Density of states near the Fermi level and degree of spin polarisation near the Fermi level for a set of crystals that contain antimony

Below are the calculated density of states near the Fermi level and degree of spin polarisation near the Fermi level of 12 crystals that contain antimony. All values were obtained with PBEsol in VASP.

| crystal | structure | DOS within 0.2 eV of the Fermi level (states/eV per atom) | degree of spin polarisation (%) |
|---|---|---|---|
| Sm2SbO2 | I4/mmm | 3.282 | 95.82 |
| EuZnSb | P6_3/mmc | 1.092 | 35.54 |
| CrFeCu2Sb2 | P4mm | 0.925 | 44.40 |
| Mn3WSb4 | P2/m | 0.870 | 29.23 |
| VMnSbAs | P3m1 | 0.746 | 12.90 |
| Mn3PtRu2Sb3 | P3m1 | 0.678 | 1.60 |
| Cr2SbTe | P-6m2 | 0.627 | 27.11 |
| Mn3Cu3BiSb2 | P3m1 | 0.522 | 29.93 |
| RbV2SbO6 | I-42m | 0.421 | 1.40 |
| Mn2CoNiSb2 | R3m | 0.358 | 96.54 |
| MnFeSb2O6 | R3 | 0.344 | 100.00 |
| Sr2CuSbO6 | Fm-3m | 0.333 | 10.52 |

The density of states near the Fermi level and the degree of spin polarisation near the Fermi level show no clear relation in this table.